A data brief on crystals of three elements: degree of spin polarisation near the Fermi level and density of states near the Fermi level

Listed here are 10 crystals of three elements together with their degree of spin polarisation near the Fermi level and density of states near the Fermi level. The values come from PBEsol calculations run in VASP 6.6.1.

```
crystal,structure,degree of spin polarisation (%),DOS within 0.2 eV of the Fermi level (states/eV per atom)
Mn2CoNi,Pmmm,38,1.367
Cr3GeP,P-42_1m,38,0.611
Co3PdPt2,P3m1,60,0.980
Co2NiMo2,I4/mmm,55,1.126
NiAgO2,R-3m,60,0.577
CaRuO3,I4/mcm,27,0.731
NiReGe,half-Heusler,37,1.587
NiAuO2,R-3m,59,0.544
AlGaFe3,R-3m,35,0.720
GdInPt4,F-43m,1,0.566
```

A similar density of states near the Fermi level does not mean a similar degree of spin polarisation near the Fermi level. For NiAgO2 and GdInPt4, the density of states near the Fermi level is 0.577 states/eV per atom and 0.566 states/eV per atom, while the degree of spin polarisation near the Fermi level is 60 % and 1 %. Knowing the density of states near the Fermi level of a crystal here says little about its degree of spin polarisation near the Fermi level.